Change in volume per atom and distance to the site's neighbours for tellurium-doped crystals

The table holds calculated change in volume per atom and distance to the site's neighbours. It covers 7 tellurium-doped crystals. The method is PBEsol, and the program is the unnamed code.

| crystal | crystal structure | defect | change in volume (%) | mean distance to neighbours (Å) |
|---|---|---|---|---|
| GdBi2ClO4 | P4/mmm | Te-doped, cell of 32 atoms | 2.166 | 3.60 |
| WP2 | Cmc2_1 | Te-doped, cell of 36 atoms | 1.921 | 2.39 |
| Cd3As2 | P4_2/nmc | Te-doped, cell of 40 atoms | 1.767 | 3.00 |
| LiInSe2 | I4_1/amd | Te-doped, cell of 32 atoms | 1.682 | 2.90 |
| InP | rock salt | Te-doped, cell of 54 atoms | 1.407 | 2.92 |
| Ga6Sb3As2P | Cm | Te-doped, cell of 24 atoms | 1.294 | 2.72 |
| Bi4SeS | P-3m1 | Te-doped, cell of 36 atoms | 1.019 | 3.09 |

Sorting by change in volume per atom gives no clear order in distance to the site's neighbours. The change in volume per atom ranges from 1.019 % for Te-doped Bi4SeS to 2.166 % for Te-doped GdBi2ClO4.